Results for crystals that contain selenium: longitudinal speed of sound, elastic constant C13 and maximum zone-centre phonon frequency without LO shift

Below are calculated values for 7 crystals that contain selenium. The table gives the longitudinal speed of sound, elastic constant C13 and maximum zone-centre phonon frequency without LO shift, computed with SevenNet-0+D3(BJ) in SevenNet.

| crystal | structure | longitudinal speed of sound (km/s) | C13 (GPa) | max. phonon at Γ, no LO shift (cm⁻¹) |
|---|---|---|---|---|
| Sr2NiSeO6 | I4/m | 6.047 | 97 | 725.79 |
| Zn2Cd2SeS3 | R3m | 4.248 | 46 | 304.76 |
| Zn4TeSeS2 | P3m1 | 4.306 | 45 | 281.31 |
| Mg2GaAgSe4 | I-42m | 3.943 | 45 | 266.60 |
| ZnAlAsSe | R3m | 4.745 | 44 | 303.50 |
| CdSe3C | R-3c | 3.352 | 41 | 777.79 |
| MgZnCd2Se4 | P3m1 | 3.677 | 36 | 281.46 |

Of all crystals in the table, CdSe3C has the highest maximum zone-centre phonon frequency without LO shift and Mg2GaAgSe4 the lowest. No clear link between the elastic constant C13 and the maximum zone-centre phonon frequency without LO shift appears in these results.